### Crystals with the rock-salt structure: shear modulus and lattice parameter a

The shear modulus and lattice parameter a given here for 7 crystals with the rock-salt structure are results of rigid-ion Morse calculations carried out with LAMMPS 22 Jul 2025.

```
crystal  shear modulus (GPa)   a (Å)
BaO                     29.2  5.5011
MgO                    101.0  4.2402
CaO                     65.9  4.7748
NiO                    116.0  4.1897
SrO                     41.6  5.1453
ZnO                    114.2  4.1684
CoO                     94.5  4.2429
```

A tendency is seen for the lattice parameter a to be smaller in crystals whose shear modulus is higher. An exception is NiO: its shear modulus is higher than that of ZnO (116.0 GPa against 114.2 GPa), yet its lattice parameter a is larger (4.1897 Å against 4.1684 Å). The lattice parameter a ranges from 4.1684 Å for ZnO to 5.5011 Å for BaO. Along MgO 4.2402 Å, CaO 4.7748 Å, SrO 5.1453 Å, BaO 5.5011 Å, where only one element changes down a group, the lattice parameter a increases at every step.